## Computed formation energy and mean nearest-neighbour distance for crystals of four elements

Calculated with r2SCAN in VASP, the formation energy and mean nearest-neighbour distance of 13 crystals of four elements are summarized in the following table.

\begin{tabular}{lrr}
\hline
crystal & formation energy (eV/atom) & mean nearest-neighbour distance (Å) \\
\hline
AlGaInAs3 (I4mm) & -0.1695 & 2.5321 \\
Ga4SbP2N (P-4m2) & -0.2272 & 2.2865 \\
CdHg3Te3Se (Cm) & -0.2967 & 2.7691 \\
CoCu2GeSe4 (I-42m) & -0.3214 & 2.3943 \\
CoNiRu2Si8 (P2/m) & -0.3336 & 2.3138 \\
AlGaIn2Te4 (I-42m) & -0.4112 & 2.8298 \\
Mg2SiSnAs4 (I-4) & -0.4199 & 2.4572 \\
Zr2BiAs3S12 (Pm) & -0.5288 & 2.2861 \\
Al4GaP4N (Imm2) & -0.6955 & 2.1869 \\
Ta3NbCN3 (Cm) & -0.7257 & 2.0105 \\
Na2PbClF6 (Fm-3m) & -1.8319 & 2.3866 \\
Sr2GePbO6 (Fm-3m) & -2.1688 & 2.1047 \\
LuY2ScO6 (R3) & -3.8042 & 2.1580 \\
\hline
\end{tabular}

Of all entries, AlGaIn2Te4 has the largest mean nearest-neighbour distance (2.8298 Å) and Ta3NbCN3 the smallest (2.0105 Å). Crystals with a larger mean nearest-neighbour distance tend to have a higher formation energy as well. Exceptions do occur. AlGaIn2Te4 has a larger mean nearest-neighbour distance than Ga4SbP2N (2.8298 Å against 2.2865 Å), yet its formation energy is lower (-0.4112 eV/atom against -0.2272 eV/atom). The mean nearest-neighbour distance hardly distinguishes Al4GaP4N (2.1869 Å) from LuY2ScO6 (2.1580 Å), but the formation energy does, at -0.6955 eV/atom and -3.8042 eV/atom.